### Surface energy, density of states near the Fermi level and mean nearest-neighbour distance across films that contain aluminium

Below are surface energy, density of states near the Fermi level and mean nearest-neighbour distance of 10 films that contain aluminium. None of the values is measured. They were computed in SIESTA 5.4.2 with PBE.

```
crystal,crystal structure,film,surface energy (J/m²),DOS within 0.2 eV of the Fermi level (states/eV per atom),mean nearest-neighbour distance (Å)
Al4Ni3(110),C2/m,10.9 Å,1.58,0.527,2.40
AlCoNi(11-20),P3m1,3.9 Å,2.14,1.327,2.40
CaAlSi(11-20),P-6m2,8.4 Å,1.04,0.548,2.70
ZnAl2(10-10),CdI2 type,9.7 Å,0.97,0.358,2.71
Al4CuRh(100),I422,9.0 Å,1.57,0.393,2.50
AlNi(110),CsCl type,8.1 Å,1.71,0.509,2.46
TaAl(010),Cmmm,6.3 Å,2.11,0.612,2.80
V2ZnAl(110),P4/mmm,9.1 Å,2.05,0.794,2.58
AlAg(11-20),R-3m,7.4 Å,0.91,0.340,2.78
AlFe(110),CsCl type,10.1 Å,1.91,0.980,2.48
```

Sorting by density of states near the Fermi level roughly sorts by surface energy too. The crystals with a higher density of states near the Fermi level mostly show a higher surface energy. Compare CaAlSi(11-20) with AlNi(110). The density of states near the Fermi level of CaAlSi(11-20) is higher, at 0.548 states/eV per atom against 0.509 states/eV per atom. The surface energy of CaAlSi(11-20) is lower, at 1.04 J/m² against 1.71 J/m². This breaks the trend. AlFe(110) and TaAl(010) form another exception. AlFe(110) has the higher density of states near the Fermi level, at 0.980 states/eV per atom against 0.612 states/eV per atom. Yet its surface energy is lower, at 1.91 J/m² against 2.11 J/m². At the top of the density of states near the Fermi level range is AlCoNi(11-20), with 1.327 states/eV per atom. At the bottom is AlAg(11-20), with 0.340 states/eV per atom.